Electron affinity, minimum direct gap and ionisation energy in a set of films that contain tellurium

The table below lists the electron affinity, minimum direct gap and ionisation energy of 12 films that contain tellurium, as calculated with HSE06 in VASP 6.6.1. Structural relaxation was carried out beforehand, with PBEsol.

| crystal | crystal structure | film | electron affinity (eV) | minimum direct gap (eV) | ionisation energy (eV) |
|---|---|---|---|---|---|
| PdPtTe4(001) | P2_1/c | 6.6 Å | 4.64 | 0.8 | 5.2 |
| RhAsTe(001) | P2_13 | 15.4 Å | 4.61 | 0.8 | 5.2 |
| InCuTe2(110) | I-42d | 6.5 Å | 4.45 | 1.4 | 5.4 |
| CdHgTeSe(11-20) | R3m | 8.9 Å | 4.20 | 1.6 | 5.8 |
| Sb2Te2Se(010) | C2/m | 8.4 Å | 4.16 | 0.9 | 5.0 |
| Ge4SnTe4S(11-20) | R3m | 8.4 Å | 3.85 | 1.2 | 4.9 |
| InTlTe2(101) | I4/mcm | 5.4 Å | 3.75 | 1.5 | 5.3 |
| ZnCdTeSe(11-20) | R3m | 8.6 Å | 3.56 | 2.4 | 6.0 |
| KInTe2(101) | I4/mcm | 11.1 Å | 3.26 | 2.1 | 5.2 |
| CdTe(11-20) | wurtzite | 4.6 Å | 2.97 | 3.1 | 6.0 |
| YInTeSe(11-20) | R3m | 6.3 Å | 2.89 | 1.9 | 4.6 |
| LiTeH(110) | Pmc2_1 | 3.7 Å | 1.87 | 4.1 | 5.9 |

The electron affinity and the minimum direct gap tend to move in opposite directions: where the electron affinity is larger, the minimum direct gap is usually smaller. Not every pair follows this pattern. For InCuTe2(110) the electron affinity is 4.45 eV and for Sb2Te2Se(010) it is 4.16 eV, so InCuTe2(110) has the larger electron affinity, yet the minimum direct gap of InCuTe2(110), 1.4 eV, is larger than the 0.9 eV of Sb2Te2Se(010). A further exception is found when CdHgTeSe(11-20) is compared with Ge4SnTe4S(11-20): CdHgTeSe(11-20) has the larger electron affinity (4.20 eV against 3.85 eV), yet its minimum direct gap is larger than that of Ge4SnTe4S(11-20) (1.6 eV against 1.2 eV).